### Crystals of space group P3m1, calculated basal-plane product of resistivity and mean free path, bulk modulus and basal-plane Drude plasma energy

Below are basal-plane product of resistivity and mean free path, bulk modulus and basal-plane Drude plasma energy of 11 crystals of space group P3m1, all computed with PBEsol in the unnamed code.

```json
[
  {"crystal": "Al2Cu3Ag", "basal-plane product of resistivity and mean free path (×10⁻¹⁶ Ω m²)": 9.219, "bulk modulus (GPa)": 126.8, "basal-plane Drude plasma energy (eV)": 6.978},
  {"crystal": "GaAuPdSb", "basal-plane product of resistivity and mean free path (×10⁻¹⁶ Ω m²)": 11.731, "bulk modulus (GPa)": 112.4, "basal-plane Drude plasma energy (eV)": 6.487},
  {"crystal": "NbMoSi", "basal-plane product of resistivity and mean free path (×10⁻¹⁶ Ω m²)": 8.288, "bulk modulus (GPa)": 181.2, "basal-plane Drude plasma energy (eV)": 6.059},
  {"crystal": "Al3NiCuRu", "basal-plane product of resistivity and mean free path (×10⁻¹⁶ Ω m²)": 9.423, "bulk modulus (GPa)": 172.4, "basal-plane Drude plasma energy (eV)": 5.330},
  {"crystal": "WMoSiB", "basal-plane product of resistivity and mean free path (×10⁻¹⁶ Ω m²)": 9.740, "bulk modulus (GPa)": 256.0, "basal-plane Drude plasma energy (eV)": 4.723},
  {"crystal": "HfMoN", "basal-plane product of resistivity and mean free path (×10⁻¹⁶ Ω m²)": 14.203, "bulk modulus (GPa)": 239.5, "basal-plane Drude plasma energy (eV)": 4.468},
  {"crystal": "Ta2VCN2", "basal-plane product of resistivity and mean free path (×10⁻¹⁶ Ω m²)": 8.897, "bulk modulus (GPa)": 331.9, "basal-plane Drude plasma energy (eV)": 4.433},
  {"crystal": "TaVGe", "basal-plane product of resistivity and mean free path (×10⁻¹⁶ Ω m²)": 13.663, "bulk modulus (GPa)": 167.0, "basal-plane Drude plasma energy (eV)": 3.623},
  {"crystal": "WMoGeC", "basal-plane product of resistivity and mean free path (×10⁻¹⁶ Ω m²)": 19.306, "bulk modulus (GPa)": 274.9, "basal-plane Drude plasma energy (eV)": 3.538},
  {"crystal": "HfMoCO", "basal-plane product of resistivity and mean free path (×10⁻¹⁶ Ω m²)": 16.648, "bulk modulus (GPa)": 264.6, "basal-plane Drude plasma energy (eV)": 2.954},
  {"crystal": "HfWC", "basal-plane product of resistivity and mean free path (×10⁻¹⁶ Ω m²)": 52.692, "bulk modulus (GPa)": 248.1, "basal-plane Drude plasma energy (eV)": 1.577}
]
```

- Of all entries, Ta2VCN2 has the highest bulk modulus (331.9 GPa) and GaAuPdSb the lowest (112.4 GPa).
- The basal-plane Drude plasma energy is mostly lower where the bulk modulus is higher.
- Against this tendency, the bulk modulus of Ta2VCN2 exceeds that of HfWC (331.9 GPa against 248.1 GPa), while its basal-plane Drude plasma energy is higher: 4.433 eV against 1.577 eV.
- The tendency also fails for WMoSiB and TaVGe. Although the bulk modulus of WMoSiB is higher (256.0 GPa against 167.0 GPa), its basal-plane Drude plasma energy is higher (4.723 eV against 3.623 eV).
- For the 4 crystals that contain carbon, the mean bulk modulus comes to 279.9 GPa. The remaining crystals give 179.3 GPa.